**Maximum zone-centre phonon frequency without LO shift, volume per atom and density of states near the Fermi level of crystals that contain boron**

Tabulated are calculated maximum zone-centre phonon frequency without LO shift, volume per atom and density of states near the Fermi level (PBE, GPAW 26.7.0) for 14 crystals that contain boron.

```
crystal	max. phonon at Γ, no LO shift (cm⁻¹)	volume per atom (Å³)	DOS within 0.2 eV of the Fermi level (states/eV per atom)
ZrAlB4 (Pmmm)	932.16	9.4	0.2
MnB2 (P6/mmm)	851.12	7.6	0.3
InBP2 (R3m)	711.73	18.5	0.1
BP2N (Pmm2)	708.25	10.7	0.2
FeCoB2 (Amm2)	699.04	7.9	0.6
GaBSbAs (P3m1)	690.22	20.2	0.4
LuB2 (P6/mmm)	668.69	11.2	0.3
InBSbAs (Pmm2)	617.88	23.5	0.5
ZrTaB2 (R-3m)	617.36	13.3	0.4
YB2 (P6/mmm)	603.33	12.0	0.3
LiBTe2 (R3m)	583.98	23.8	0.3
InBSbAs (P3m1)	561.92	23.5	0.1
Sc3PbB (Pm-3m)	463.72	20.5	0.3
Sc3InB (Pm-3m)	448.90	20.5	0.9
```

Extremes of maximum zone-centre phonon frequency without LO shift: ZrAlB4 at 932.16 cm⁻¹ and Sc3InB at 448.90 cm⁻¹. Crystals with a larger volume per atom mostly have a lower maximum zone-centre phonon frequency without LO shift.

The trend does not hold for InBP2 and LuB2: with a larger volume per atom (18.5 Å³ against 11.2 Å³), InBP2 has a higher maximum zone-centre phonon frequency without LO shift (711.73 cm⁻¹ against 668.69 cm⁻¹). GaBSbAs and Sc3PbB have nearly the same volume per atom (20.2 Å³ and 20.5 Å³) but clearly different maximum zone-centre phonon frequencies without LO shift (690.22 cm⁻¹ and 463.72 cm⁻¹).